Results for films that contain lead: electron affinity, minimum direct gap and ionisation energy

For 14 films that contain lead, the electron affinity, minimum direct gap and ionisation energy given here were obtained from calculations with r2SCAN+rVV10, performed in VASP. The crystal structures used in these calculations had previously been relaxed with PBEsol.

| crystal | crystal structure | film | electron affinity (eV) | minimum direct gap (eV) | ionisation energy (eV) |
|---|---|---|---|---|---|
| CdPbTeSe(11-20) | R3m | 6.4 Å | 3.19 | 2.14 | 5.1 |
| BaSn2PbS4(010) | – | 12 Å, Pb at the surface | 3.05 | 2.10 | 5.1 |
| Pb4Se3S(110) | P4/mmm | 6.0 Å | 2.85 | 1.64 | 4.5 |
| SnPb4Se5(100) | I4/mmm | 4.3 Å | 3.26 | 1.60 | 4.8 |
| PbGeO3(001) | C2/m | 20.1 Å | 4.04 | 1.53 | 5.5 |
| Pb5Te4Se(11-20) | R-3m | 4.5 Å | 3.51 | 1.39 | 4.9 |
| PbSe(110) | rock salt | 8.6 Å | 3.52 | 1.36 | 4.8 |
| Sn2PbS3(11-20) | P-3m1 | 8.2 Å | 3.52 | 1.18 | 4.6 |
| SnPbTeS(11-20) | R3m | 8.6 Å | 3.63 | 1.12 | 4.7 |
| BaPbTe2(110) | – | 10 Å, Pb at the surface | 4.52 | 1.08 | 5.5 |
| PbTe(110) | rock salt | 18.2 Å | 3.96 | 0.96 | 4.9 |
| PbSnS2(100) | C2/m | 20.6 Å | 3.70 | 0.63 | 4.3 |
| Sn4PbSe5(110) | I4/mmm | 12.0 Å | 3.52 | 0.61 | 4.1 |
| Pb4TeSe2S(100) | I4/mmm | 9.2 Å | 3.70 | 0.56 | 4.3 |

Among the crystals in the table, CdPbTeSe(11-20) has the largest minimum direct gap, at 2.14 eV, and Pb4TeSe2S(100) has the smallest minimum direct gap, at 0.56 eV. In general, the electron affinity tends to be smaller where the minimum direct gap is larger. PbGeO3(001) and Sn4PbSe5(110) do not follow the tendency. The minimum direct gap is 1.53 eV for PbGeO3(001) and 0.61 eV for Sn4PbSe5(110), so larger for PbGeO3(001), while the electron affinity of PbGeO3(001) (4.04 eV) is larger than that of Sn4PbSe5(110) (3.52 eV).